Table of maximum gap near the Fermi level, defect formation energy and maximum shift of a host atom for fluorine interstitials

Calculations with r2SCAN+rVV10 in the unnamed plane-wave code gave the maximum gap near the Fermi level, defect formation energy and maximum shift of a host atom shown here for 11 fluorine interstitials.

| crystal | crystal structure | defect | max. gap near the Fermi level (eV) | defect formation energy (eV) | max. shift of a host atom (Å) |
|---|---|---|---|---|---|
| Mg2ZnCdO4 | P4/mmm | F interstitial, cell of 33 atoms | 1.54 | -0.24 | 1.2 |
| Ge2BiSbTe5 | R3m | F interstitial, cell of 37 atoms | 0.33 | -2.14 | 1.2 |
| TiCoSb | half-Heusler | F interstitial, cell of 25 atoms | 0.50 | 0.63 | 0.9 |
| SiGe | zinc blende | F interstitial, cell of 33 atoms | 0.47 | -1.28 | 0.8 |
| MgO | rock salt | F interstitial, cell of 55 atoms | 2.77 | 2.36 | 0.8 |
| ZrVF6 | Fm-3m | F interstitial, cell of 33 atoms | 1.84 | -2.88 | 0.5 |
| CsCl | CsCl type | F interstitial, cell of 33 atoms | 4.42 | -0.58 | 0.4 |
| Y3Sc4N7 | C2/m | F interstitial, cell of 43 atoms | 0.66 | -0.69 | 0.3 |
| W2Mo2TeSe7 | Cm | F interstitial, cell of 25 atoms | 0.79 | -0.50 | 0.3 |
| NiO2 | P-3m1 | F interstitial, cell of 28 atoms | 0.68 | 2.20 | 0.2 |
| W2Mo2Te5Se2S | Cm | F interstitial, cell of 25 atoms | 0.72 | -1.52 | 0.1 |

In this set, the defect formation energy shows no clear dependence on the maximum gap near the Fermi level.